### Calculated electron affinity, ionisation energy and band gap for films with (11-20) faces

Calculations with PBE+D3(BJ), performed in CP2K 2026.2, provide the electron affinity, ionisation energy and band gap of the 11 films with (11-20) faces tabulated below. All calculations used structures that had previously been relaxed with PBEsol.

| crystal | crystal structure | film | electron affinity (eV) | ionisation energy (eV) | band gap (eV) |
|---|---|---|---|---|---|
| In2AsN(11-20) | P3m1 | 7.7 Å | 4.49 | 4.885 | 0.4 |
| NaLiCl2(11-20) | R-3m | 9.4 Å | 1.79 | 6.396 | 4.6 |
| Al3P2N(11-20) | P3m1 | 3.6 Å | 4.10 | 5.878 | 1.8 |
| GaAlN2(11-20) | P3m1 | 6.3 Å | 3.56 | 5.893 | 2.3 |
| ZnGaTlO4(11-20) | R3m | 6.8 Å | 5.41 | 6.051 | 0.6 |
| Zn3HgS4(11-20) | P3m1 | 7.7 Å | 4.02 | 5.953 | 1.9 |
| Hg2TeSe(11-20) | P3m1 | 6.7 Å | 3.98 | 5.236 | 1.3 |
| GaCuO2(11-20) | P6_3/mmc | 4.5 Å | 4.11 | 4.663 | 0.6 |
| AlBN2(11-20) | P3m1 | 7.1 Å | 2.51 | 4.944 | 2.4 |
| In5Sb2As3(11-20) | R3m | 8.9 Å | 3.94 | 4.731 | 0.8 |
| HgZnTe2(11-20) | R3m | 6.7 Å | 3.87 | 4.995 | 1.1 |

In general, the electron affinity is smaller where the band gap is larger. Against this tendency, Al3P2N(11-20) has a larger band gap than In5Sb2As3(11-20) (1.8 eV and 0.8 eV) but a larger electron affinity (4.10 eV and 3.94 eV). Of all crystals listed, NaLiCl2(11-20) shows the largest band gap (4.6 eV). At the other end of the range stands In2AsN(11-20), with 0.4 eV.